## Crystals of space group Immm that contain nitrogen: lattice parameter b, effective hole mass and lattice parameter a

This table gives calculated values of the lattice parameter b, effective hole mass and lattice parameter a for 9 crystals of space group Immm that contain nitrogen. The calculations were carried out with PBEsol in VASP.

```json
[
  {"crystal": "Al4InN5", "b (Å)": 4.22, "hole mass (mₑ)": 1.57, "a (Å)": 2.94},
  {"crystal": "GaIn2N3", "b (Å)": 4.55, "hole mass (mₑ)": 0.64, "a (Å)": 3.18},
  {"crystal": "Sc5In2N7", "b (Å)": 4.53, "hole mass (mₑ)": 0.49, "a (Å)": 3.21},
  {"crystal": "YAl4N5", "b (Å)": 4.39, "hole mass (mₑ)": 0.45, "a (Å)": 2.95},
  {"crystal": "YIn2N3", "b (Å)": 4.80, "hole mass (mₑ)": 0.45, "a (Å)": 3.35},
  {"crystal": "Sc2GaN3", "b (Å)": 4.47, "hole mass (mₑ)": 0.43, "a (Å)": 3.11},
  {"crystal": "Sc4Al3N7", "b (Å)": 4.37, "hole mass (mₑ)": 0.41, "a (Å)": 3.02},
  {"crystal": "Sc3Al2N5", "b (Å)": 4.39, "hole mass (mₑ)": 0.41, "a (Å)": 3.03},
  {"crystal": "YSc2Al2N5", "b (Å)": 4.51, "hole mass (mₑ)": 0.40, "a (Å)": 3.10}
]
```

Among the crystals in the table, Al4InN5 has the largest effective hole mass, at 1.57 mₑ, and YSc2Al2N5 the smallest, at 0.40 mₑ. In this table, the lattice parameter b and the effective hole mass show no clear relation to each other. If the table is divided into the 4 crystals that contain indium and the others, the mean effective hole mass of the two groups is 0.79 mₑ and 0.42 mₑ respectively.